For 8 crystals of space group Pmmm that contain molybdenum, the table gives the lattice parameter c, volume per atom, lattice parameter b and Fermi velocity as calculated with LDA in VASP.

```
crystal	c (Å)	volume per atom (Å³)	b (Å)	mean Fermi velocity (×10⁵ m/s)
RhIrWMo	3.865	14.3	3.853	7.173
IrRuWMo	3.871	14.4	3.867	6.280
NbCoRuMo	3.934	13.8	3.811	4.633
PtIrWMo	3.984	14.6	3.841	4.915
VMoSi2	4.332	13.2	3.821	4.897
TiMoSi2	4.373	13.8	3.907	5.013
TaNbMo2	4.549	16.0	4.438	7.257
NiPtMo2	5.254	13.7	3.934	3.648
```

Crystals with a larger volume per atom mostly have a higher Fermi velocity as well. PtIrWMo and RhIrWMo break the tendency. The volume per atom is larger for PtIrWMo (14.6 Å³, against 14.3 Å³), while the Fermi velocity is lower for PtIrWMo (4.915 ×10⁵ m/s, against 7.173 ×10⁵ m/s).